Electron affinity, minimum direct gap, surface energy and ionisation energy of films that contain tin

This entry lists 7 films that contain tin together with their electron affinity, minimum direct gap, surface energy and ionisation energy, which I obtained from PBE calculations in GPAW.

```json
[
  {"crystal": "CdSnO3(001)", "crystal structure": "C2/m", "film": "7.2 Å", "electron affinity (eV)": 6.3, "minimum direct gap (eV)": 1.3, "surface energy (J/m²)": 0.8, "ionisation energy (eV)": 7.6},
  {"crystal": "GeSnTeSe(11-20)", "crystal structure": "R3m", "film": "6.4 Å", "electron affinity (eV)": 4.2, "minimum direct gap (eV)": 0.9, "surface energy (J/m²)": 0.3, "ionisation energy (eV)": 4.7},
  {"crystal": "Ge2SnPb(11-20)", "crystal structure": "R3m", "film": "4.5 Å", "electron affinity (eV)": 4.1, "minimum direct gap (eV)": 0.8, "surface energy (J/m²)": 0.5, "ionisation energy (eV)": 4.4},
  {"crystal": "GeSnSe2(11-20)", "crystal structure": "R3m", "film": "6.2 Å", "electron affinity (eV)": 4.1, "minimum direct gap (eV)": 1.0, "surface energy (J/m²)": 0.3, "ionisation energy (eV)": 4.7},
  {"crystal": "GeSnS2(010)", "crystal structure": "Cm", "film": "7.9 Å", "electron affinity (eV)": 3.7, "minimum direct gap (eV)": 1.2, "surface energy (J/m²)": 0.1, "ionisation energy (eV)": 4.8},
  {"crystal": "CdSnTeSe(11-20)", "crystal structure": "R3m", "film": "6.5 Å", "electron affinity (eV)": 3.6, "minimum direct gap (eV)": 1.5, "surface energy (J/m²)": 0.1, "ionisation energy (eV)": 4.9},
  {"crystal": "Mg2Zn3SnSe3S3(10-10)", "crystal structure": "P31m", "film": "12.1 Å", "electron affinity (eV)": 3.5, "minimum direct gap (eV)": 1.5, "surface energy (J/m²)": 0.2, "ionisation energy (eV)": 5.0}
]
```

Averaged over the 4 crystals that contain germanium, the minimum direct gap is 1.0 eV. For the rest it is 1.4 eV. Where the minimum direct gap is larger, the ionisation energy tends to be higher too, with some exceptions. Compare CdSnTeSe(11-20) with CdSnO3(001): the first has the larger minimum direct gap (1.5 eV against 1.3 eV) and still the lower ionisation energy (4.9 eV against 7.6 eV).